## Computed density of states near the Fermi level and layer spacing of sheets that contain gallium

The data cover 9 sheets that contain gallium. For each one the table gives the density of states near the Fermi level and layer spacing. We calculated them with rev-vdW-DF2, using VASP 6.6.1.

```
crystal                         form  DOS within 0.2 eV of the Fermi level (states/eV per atom)  layer spacing (Å)
GaSb         turned 180°, Sb over Ga                                                       0.42               9.24
Ga2TeSe2                    3 layers                                                       0.29               9.59
GaSb3Te2Se4                 2 layers                                                       0.08               9.61
GaCuO2                      2 layers                                                       0.37              11.36
Ga2GePbTe2                  2 layers                                                       0.08              11.88
MnGa2S4                     2 layers                                                       0.31              12.17
Ga2FeS4                     2 layers                                                       0.61              12.25
GaIn2SeS3                   2 layers                                                       0.43              12.85
GaGeBiTe4                   2 layers                                                       0.25              13.48
```

- Knowing the layer spacing of a crystal here does not help predict its density of states near the Fermi level.
- Mean density of states near the Fermi level: 0.17 states/eV per atom for the 4 crystals that contain tellurium, 0.43 states/eV per atom for the others.
- MnGa2S4 and Ga2FeS4 are close in layer spacing, with 12.17 Å and 12.25 Å. Still, their values of density of states near the Fermi level are far apart, 0.31 states/eV per atom and 0.61 states/eV per atom.